r2SCAN calculations in VASP 6.6.1 give the density, band gap and mean nearest-neighbour distance of the 19 crystals that contain lutetium listed here. The mean atomic mass needs no calculation beyond the formula.

| crystal | density (g/cm³) | band gap (eV) | mean nearest-neighbour distance (Å) | mean atomic mass (u) |
|---|---|---|---|---|
| LuHg (CsCl type) | 13.11 | 0.00 | 3.14 | 187.8 |
| Lu3AlC (Pm-3m) | 8.86 | 0.00 | 2.56 | 112.8 |
| LuTaO4 (C2/m) | 7.83 | 4.27 | 1.96 | 70.0 |
| Lu2CoRu5B4 (Cmmm) | 10.58 | 0.00 | 2.28 | 79.8 |
| LuInN2 (I4_1/amd) | 10.05 | 1.55 | 2.32 | 79.5 |
| Li2LuMg (Heusler) | 4.05 | 0.00 | 3.05 | 53.3 |
| Lu2Te3 (R-3c) | 7.19 | 1.43 | 3.00 | 146.5 |
| LuBi (rock salt) | 10.67 | 0.00 | 3.10 | 192.0 |
| Lu3GeN3O2 (Fmm2) | 10.35 | 3.01 | 2.02 | 74.6 |
| LuBi2IO4 (P4/mmm) | 8.93 | 1.82 | 2.43 | 98.0 |
| LuScAl2O6 (R3) | 6.19 | 5.29 | 1.92 | 37.0 |
| LuYSc2Ta4O16 (C2) | 7.96 | 4.30 | 1.95 | 55.6 |
| LaLuSc2O6 (I-42m) | 6.54 | 3.88 | 2.13 | 50.0 |
| LuCdGe (P6_3mc) | 9.45 | 0.00 | 2.85 | 120.0 |
| CsLuSeS (P2_1/m) | 5.87 | 2.20 | 2.94 | 104.7 |
| LaLuSc2O6 (P4/mmm) | 6.40 | 3.18 | 2.16 | 50.0 |
| LaLuBiSb (R3m) | 8.26 | 0.00 | 3.14 | 161.2 |
| LuTaO4 (P2/c) | 9.72 | 4.55 | 1.97 | 70.0 |
| Lu4AsPSe3 (P-6m2) | 7.43 | 0.00 | 2.76 | 115.9 |

- Averaged over the 8 crystals that contain oxygen, the band gap is 3.79 eV, against 0.47 eV for the others.
- A larger mean nearest-neighbour distance tends to go with a smaller band gap.
- CsLuSeS and Lu2CoRu5B4 run against this: CsLuSeS has the larger mean nearest-neighbour distance (2.94 Å against 2.28 Å), yet its band gap is larger (2.20 eV against 0.00 eV).